Mean nearest-neighbour distance, Debye temperature and lattice parameter c of crystals of the WC type

The table lists the mean nearest-neighbour distance, Debye temperature and lattice parameter c of 13 crystals of the WC type, all calculated with MACE-MPA-0 in MACE.

| crystal | mean nearest-neighbour distance (Å) | elastic Debye temperature (K) | c (Å) |
|---|---|---|---|
| WN | 2.168 | 557.3 | 2.8724 |
| NbN | 2.234 | 701.2 | 2.8809 |
| TaC | 2.275 | 375.7 | 2.8874 |
| NbC | 2.286 | 491.1 | 2.9081 |
| WP | 2.458 | 446.4 | 3.2424 |
| CoCu | 2.500 | 382.8 | 4.2266 |
| HfS | 2.607 | 396.4 | 3.4384 |
| NiPd | 2.632 | 354.2 | 4.2434 |
| ZrS | 2.634 | 518.5 | 3.4652 |
| FePd | 2.689 | 347.7 | 4.3539 |
| TaCu | 2.767 | 155.4 | 4.5940 |
| MgAl | 3.002 | 373.4 | 4.8505 |
| ErLu | 3.429 | 176.8 | 5.5106 |

As the lattice parameter c goes up, the Debye temperature mostly goes down. Take ZrS and TaC: the lattice parameter c is larger for ZrS (3.4652 Å against 2.8874 Å), but the Debye temperature is higher (518.5 K against 375.7 K). The same thing happens with MgAl and FePd. MgAl has the larger lattice parameter c of the two, 4.8505 Å compared with 4.3539 Å, and still its Debye temperature of 373.4 K is higher than that of FePd, which is 347.7 K. Looking at Debye temperature, the range runs from 155.4 K for TaCu up to 701.2 K for NbN. With lattice parameter c values of 2.8809 Å and 2.8874 Å, NbN and TaC are close. Their Debye temperatures, 701.2 K and 375.7 K, are far apart.